Calculated density, volume per atom and bulk modulus across crystals of four elements

Using PET-OMAD-S in UPET 0.3.1, we calculated the density, volume per atom and bulk modulus of 20 crystals of four elements, and the results are listed below. Unlike the other columns, the mean atomic mass comes straight from the formula rather than from the calculations.

```
crystal,density (g/cm³),mean atomic mass (u),volume per atom (Å³),bulk modulus (GPa)
ZrHf2CN2 (C2/m),11.45,81.37,11.804,241
Hf2TiC2N (P3m1),10.91,73.81,11.239,239
NbWMoSi6 (Fmm2),7.30,60.13,13.676,191
MgHfAl4N6 (Cm),4.78,32.90,11.435,172
Ti2WMoSi8 (C222),6.15,50.02,13.503,169
SiGe2Sn3C6 (Cm),6.11,50.13,13.628,153
TaNb2WGe4 (R3m),10.07,105.14,17.339,145
Zr4Al2CN (P-3m1),5.60,55.61,16.478,124
AuPdSnSb (P3m1),10.63,135.97,21.230,99
Sc2ZnCuSi4 (P-4m2),4.52,41.40,15.210,96
Si2Ge2SnC (Imm2),4.83,55.36,19.023,91
TiZnCu2S4 (I-42m),4.17,46.07,18.339,86
Al5As2P2N (R3m),3.12,36.07,19.217,85
MgAl2Se2S2 (I4_1md),3.51,42.90,20.291,73
Zn4CdSeS4 (R3m),4.63,58.11,20.826,68
Cd2HgSe2S (Imm2),6.27,102.57,27.163,54
MgPb2SeS2 (I4/mmm),6.69,96.97,24.060,52
BaGaGeH (P3m1),5.66,70.17,20.585,45
SrCaSbI (Pmmm),4.53,94.09,34.523,32
Na4AlAgSn2 (C2/m),3.71,58.03,25.988,22
```

A higher bulk modulus mostly comes with a smaller volume per atom in this table, though not in every case. Exceptions exist. For AuPdSnSb, the bulk modulus is 99 GPa and the volume per atom 21.230 Å³, for Al5As2P2N they are 85 GPa and 19.217 Å³, so the bulk modulus of AuPdSnSb is higher while its volume per atom is larger. A further exception is NbWMoSi6 compared with Ti2WMoSi8. Its bulk modulus is higher, 191 GPa against 169 GPa, but its volume per atom of 13.676 Å³ is larger than the 13.503 Å³ of Ti2WMoSi8. The highest bulk modulus in the table belongs to ZrHf2CN2 (241 GPa). The lowest bulk modulus belongs to Na4AlAgSn2 (22 GPa).